This table summarizes calculated values of formation energy, volume per atom, density of states near the Fermi level and density for 15 crystals that contain lanthanum. Each value comes from PBEsol, as implemented in the unnamed code.

```
crystal	structure	formation energy (eV/atom)	volume per atom (Å³)	DOS within 0.2 eV of the Fermi level (states/eV per atom)	density (g/cm³)
LaIr3Ge2	P6/mmm	-0.6647	17.4	0.341	13.684
LaAu2Ge2	I4/mmm	-0.6524	20.4	0.287	11.053
LaTiPb4	P6/mmm	-0.0162	27.8	0.870	10.120
LaNi2SiBi	I4mm	-0.5991	18.7	0.574	8.746
LaCu5	P6/mmm	-0.1316	15.2	0.661	8.338
La2InNiSb4	P-4m2	-0.6607	25.2	0.282	7.739
La2GaFeO6	P4/mmm	-2.5780	11.3	0.293	7.369
LaO2	I4/mmm	-2.4756	13.2	0.387	7.146
LaFeAsO	P4/nmm	-1.8559	16.7	0.565	7.115
La2TiMnO6	Fm-3m	-2.9928	11.3	0.294	7.004
LaTiGa4	P6/mmm	-0.4961	18.8	0.632	6.861
La4InTe3	I4/mmm	-1.3230	33.0	0.452	6.635
SrLaTi2O6	I-42m	-3.3212	11.8	0.274	5.869
LaAl2Ga2	P-3m1	-0.3307	22.3	0.488	4.945
LaMg3	Fm-3m	-0.1300	25.6	0.526	3.433
```

In terms of density of states near the Fermi level, the table spans from SrLaTi2O6, at 0.274 states/eV per atom, up to LaTiPb4, at 0.870 states/eV per atom. In most cases, a crystal with a higher density of states near the Fermi level than another also has a higher formation energy. An example of an exception is provided by LaO2 and LaAu2Ge2. The density of states near the Fermi level is higher for LaO2 (0.387 states/eV per atom) than for LaAu2Ge2 (0.287 states/eV per atom), but the formation energy is lower for LaO2, at −2.4756 eV/atom against −0.6524 eV/atom.